# A worked example: maximum shift of a host atom, outward shift of the neighbours, maximum gap near the Fermi level and defect formation energy in nitrogen vacancies in crystals that contain nitrogen

Each row of the table is one of 7 nitrogen vacancies in crystals that contain nitrogen, and the columns give the maximum shift of a host atom, outward shift of the neighbours, maximum gap near the Fermi level and defect formation energy. These values were obtained by calculation with PBEsol in VASP.

| crystal | crystal structure | defect | max. shift of a host atom (Å) | mean outward shift of neighbours (Å) | max. gap near the Fermi level (eV) | defect formation energy (eV) |
|---|---|---|---|---|---|---|
| Ga2InN3 | P6_3mc | N vacancy (next to 1 Ga and 3 In), cell of 35 atoms | 0.199 | -0.1 | 0.69 | 1.530 |
| Sc2AlInN4 | Pmm2 | N vacancy (site 1 of 4), cell of 31 atoms | 0.319 | 0.0 | 0.83 | 2.635 |
| Ga4AsN3 | P-43m | N vacancy, cell of 31 atoms | 0.445 | 0.1 | 1.06 | 0.456 |
| Si3Ge3N8 | P-6 | N vacancy (next to 3 Ge), cell of 27 atoms | 0.113 | -0.1 | 1.50 | 3.131 |
| AlIn2N3 | Imm2 | N vacancy (next to 1 Al), cell of 29 atoms | 0.210 | 0.2 | 1.59 | 2.255 |
| Al2GaInN4 | Pm | N vacancy (next to 3 Al and 1 Ga), cell of 31 atoms | 0.117 | 0.1 | 2.09 | 5.212 |
| Al2Ga9InN12 | Cm | N vacancy (site 1 of 8), cell of 23 atoms | 0.324 | -0.1 | 2.30 | 3.716 |

There is a tendency here, though not a strict law. A higher defect formation energy generally goes with a larger maximum gap near the Fermi level. Not every pair follows this rule. The N vacancy in Ga2InN3 has a higher defect formation energy than the N vacancy in Ga4AsN3 (1.530 eV against 0.456 eV), yet its maximum gap near the Fermi level is smaller: 0.69 eV against 1.06 eV. Start by finding the ends of the range. The N vacancy in Al2Ga9InN12 has the largest maximum gap near the Fermi level in the table, 2.30 eV, and the N vacancy in Ga2InN3 has the smallest maximum gap near the Fermi level, 0.69 eV. If we take only the crystals that contain aluminium, there are 4 of them, and their mean maximum gap near the Fermi level is 1.70 eV. The remaining ones come to 1.08 eV. The defects here are neutral, and their energies are for atoms exchanged with the pure elements.